We calculated the Young's modulus and mean nearest-neighbour distance of 19 crystals that contain tellurium with SevenNet-l3i5 in SevenNet, and the table collects the results.

| crystal | Young's modulus (GPa) | mean nearest-neighbour distance (Å) |
|---|---|---|
| Zn4TeSeS2 (P3m1) | 50 | 2.42 |
| GeSnTeSe (R3m) | 38 | 2.86 |
| Zn4TeSe2S (P-42m) | 54 | 2.46 |
| Zn6Be2TeSeS6 (Pm) | 72 | 2.32 |
| Ag2Sb2Te3Se (I4/mmm) | 47 | 3.00 |
| Fe2Te3S (Pm) | 95 | 2.39 |
| Sc2Ge3Te3Se3 (C2/m) | 63 | 2.78 |
| AgSbTeSe (P3m1) | 16 | 2.96 |
| Ge8Te3Se2S3 (C2/m) | 61 | 2.69 |
| Mg2HgTe2Se (P3m1) | 36 | 2.73 |
| SiTeS (I2_12_12_1) | 29 | 2.29 |
| GaAuTe2 (P4/mmm) | 54 | 2.88 |
| Zn4Te3S (Pmm2) | 53 | 2.53 |
| Hg4TeSeS2 (Cm) | 27 | 2.65 |
| Cd5Te2Se2S (R3m) | 35 | 2.69 |
| ZnCd5Te3Se3 (Cm) | 35 | 2.70 |
| CdCu2GeTe4 (Ama2) | 42 | 2.64 |
| La4Te3N2 (Pnnm) | 58 | 2.69 |
| CrFeTe2 (Pmma) | 83 | 2.72 |

Knowing the mean nearest-neighbour distance of a crystal in this table says little about its Young's modulus. The highest Young's modulus belongs to Fe2Te3S, at 95 GPa. The lowest belongs to AgSbTeSe, at 16 GPa. Although the mean nearest-neighbour distance of ZnCd5Te3Se3 (2.70 Å) is close to that of CrFeTe2 (2.72 Å), their Young's moduli differ clearly: 35 GPa against 83 GPa.